## Crystals of space group I4/mmm that contain oxygen: maximum instantaneous d-shell moment and band gap

Calculations with PBEsol+DMFT in w2dynamics 1.1.5 on the bands of Quantum ESPRESSO 7.5 gave maximum instantaneous d-shell moment and band gap for 10 crystals of space group I4/mmm that contain oxygen. The results are listed below. The crystal structures were relaxed beforehand with PBEsol, a different method. DMFT describes the paramagnet at 600 K. The mean atomic mass comes from the formula, not from the calculations.

```
crystal,mean atomic mass (u),max. instantaneous moment of a d shell (μB),band gap (eV)
La2CuO4,57.91,0.741,0.00
Gd2CuO4,63.15,0.787,0.00
Y2CuO4,43.62,0.795,0.00
Sc2CuO4,31.06,0.807,0.00
Ba2NiCu2Se2O2,72.27,1.522,0.00
Nd2NiO4,58.74,1.858,1.74
Ba2CoCu2Se2O2,72.29,2.699,0.34
Sr2Fe2Se2OF2,55.43,3.816,2.31
FeO,35.92,3.861,2.55
Ba2MnCu2Se2O2,71.85,4.692,1.38
```

- The maximum instantaneous d-shell moment is largest for Ba2MnCu2Se2O2 (4.692 μB) and smallest for La2CuO4 (0.741 μB).
- Crystals with a larger maximum instantaneous d-shell moment mostly have a larger band gap as well.
- Compare Ba2MnCu2Se2O2 and Sr2Fe2Se2OF2. For Ba2MnCu2Se2O2, the maximum instantaneous d-shell moment is 4.692 μB, for Sr2Fe2Se2OF2 it is 3.816 μB. So the maximum instantaneous d-shell moment of Ba2MnCu2Se2O2 is larger. But the band gap of Ba2MnCu2Se2O2, 1.38 eV, is smaller than that of Sr2Fe2Se2OF2, 2.31 eV.
- 4 crystals contain selenium. Their mean maximum instantaneous d-shell moment is 3.182 μB. For the others it is 1.475 μB.
- Going down the group, the maximum instantaneous d-shell moment falls steadily: Sc2CuO4 0.807 μB, Y2CuO4 0.795 μB, La2CuO4 0.741 μB.